## Calculated density, mean nearest-neighbour distance and maximum atomic spin moment of crystals of three elements

The following table gives density, mean nearest-neighbour distance and maximum atomic spin moment for 8 crystals of three elements. These are calculated values, obtained with Quantum ESPRESSO 7.5 at the PBEsol level. Unlike the other columns, the mean atomic mass is fixed by the formula and not calculated.

| crystal | density (g/cm³) | mean nearest-neighbour distance (Å) | max. spin moment of an atom (μB) | mean atomic mass (u) |
|---|---|---|---|---|
| Mn3Zn4Mo (P4/mmm) | 8.2 | 2.554 | 3.052 | 65.29 |
| Co2Rh2Ru (I4/mmm) | 11.4 | 2.530 | 1.778 | 84.95 |
| CoNi2Cu2 (I4/mmm) | 9.4 | 2.440 | 1.726 | 60.68 |
| CoNiCu (P3m1) | 9.4 | 2.433 | 1.688 | 60.39 |
| Co2NiSi (Heusler) | 8.2 | 2.376 | 0.901 | 51.16 |
| NbCrS4 (Cmmm) | 4.1 | 2.327 | 2.051 | 45.52 |
| ZrCrN2 (P4/mmm) | 6.7 | 2.177 | 2.423 | 42.81 |
| Zn2Co3O8 (P6_3mc) | 5.7 | 1.864 | 0.605 | 33.50 |

Of the crystals listed, Mn3Zn4Mo has the largest mean nearest-neighbour distance (2.554 Å) and Zn2Co3O8 the smallest (1.864 Å). The data suggest that the mean atomic mass is generally higher for crystals with a larger mean nearest-neighbour distance. This does not hold for every pair. Mn3Zn4Mo has the larger mean nearest-neighbour distance (2.554 Å against 2.530 Å for Co2Rh2Ru), yet its mean atomic mass is lower: 65.29 u against 84.95 u.